**Values of density and mean nearest-neighbour distance for crystals of space group P-3m1 that contain niobium**

This table contains calculated density and mean nearest-neighbour distance for 14 crystals of space group P-3m1 that contain niobium. Method: PBE. Code: GPAW 26.7.0.

```
crystal,density (g/cm³),mean nearest-neighbour distance (Å)
ScNb,5.39,2.965
Nb2BiAsS4,5.97,2.538
Nb2BiPS4,5.65,2.509
YNbBe2Ge2,6.09,2.412
YNbBe2Si2,4.73,2.380
Nb4AlGaC2,7.01,2.351
Nb3Al2Mo3C4,7.15,2.261
Hf2NbN3,11.91,2.239
TiTaNbC3,9.08,2.211
Ba3CaNb2O9,5.74,2.186
Ba3SrNb2O9,5.70,2.178
Ti2NbN3,6.39,2.137
CaNb2Pb3O9,7.21,2.115
CaNb2Sn3O9,5.27,2.095
```

No clear relation between mean nearest-neighbour distance and density appears in this table. Although TiTaNbC3 and Ba3SrNb2O9 nearly agree in mean nearest-neighbour distance, at 2.211 Å and 2.178 Å, their values of density are distinct: 9.08 g/cm³ and 5.70 g/cm³. Such calculations leave open whether all of these crystals can be made. A part of them exists only on paper.